Calculations were carried out with VASP at the PBE level for 12 nitrogen vacancies in crystals that contain nitrogen. The outward shift of the neighbours and maximum atomic spin moment obtained are listed below.

| crystal | crystal structure | defect | mean outward shift of neighbours (Å) | max. spin moment of an atom (μB) |
|---|---|---|---|---|
| AlN | wurtzite | N vacancy, cell of 35 atoms | -0.028 | 0.041 |
| Hf3Si3N8 | R3 | N vacancy (next to 3 Si), cell of 27 atoms | 0.040 | 0.074 |
| Si3Ge3N8 | R3 | N vacancy (next to 3 Si), cell of 27 atoms | 0.014 | 0.096 |
| ZnAl6SnN8 | Pm | N vacancy (site 4 of 6), cell of 31 atoms | 0.029 | 0.105 |
| LiYNCl | R3m | N vacancy, cell of 27 atoms | 0.162 | 0.122 |
| InAlN2 | P3m1 | N vacancy (site 4 of 6), cell of 35 atoms | -0.101 | 0.134 |
| AlBN2 | P-4m2 | N vacancy, cell of 31 atoms | 0.022 | 0.135 |
| Al3Ga2InN6 | Cm | N vacancy (next to 3 Al and 1 Ga), cell of 35 atoms | 0.026 | 0.169 |
| Si2N2O | Cmc2_1 | N vacancy, cell of 29 atoms | -0.078 | 0.171 |
| ScAl2Ga3N6 | P31m | N vacancy (next to 3 Ga and 1 Sc), cell of 35 atoms | -0.063 | 0.177 |
| Ba2Zr2N3F3 | P-4m2 | N vacancy (6-fold site), cell of 29 atoms | -0.079 | 0.257 |
| AlB5N6 | P31m | N vacancy (site 1 of 3), cell of 35 atoms | 0.095 | 0.278 |

The maximum atomic spin moment ranges from 0.041 μB for the N vacancy in AlN to 0.278 μB for the N vacancy in AlB5N6. No systematic dependence of the maximum atomic spin moment on the outward shift of the neighbours can be discerned from these data.